This page collects calculated values of density, density of states near the Fermi level and mean nearest-neighbour distance for 8 crystals that contain tantalum. All calculations were carried out in VASP 6.6.1 with r2SCAN.

```
crystal            density (g/cm³)  DOS within 0.2 eV of the Fermi level (states/eV per atom)  mean nearest-neighbour distance (Å)
TaW5 (Cmmm)                  18.73                                                       0.37                                2.740
TaW2N3 (P-6m2)               15.66                                                       0.44                                2.202
Hf2TaWC4 (C2/m)              13.92                                                       0.30                                2.235
Ta2NbMoC2 (P3m1)             11.74                                                       0.33                                2.167
ZrTa2NbN4 (Cmmm)             11.37                                                       0.37                                2.216
ZrTaSiGe (Pmmm)               8.90                                                       0.47                                2.675
RbScTa2O6 (I-42m)             7.88                                                       0.61                                2.122
TaSi2C3 (I-4m2)               6.48                                                       0.36                                1.936
```

The densities and densities of states near the Fermi level listed here do not follow each other in any evident way. The 3 crystals that contain carbon have a mean density of states near the Fermi level of 0.33 states/eV per atom, compared with 0.45 states/eV per atom for the others. Of all entries, RbScTa2O6 shows the highest density of states near the Fermi level (0.61 states/eV per atom). At the other end stands Hf2TaWC4, with 0.30 states/eV per atom.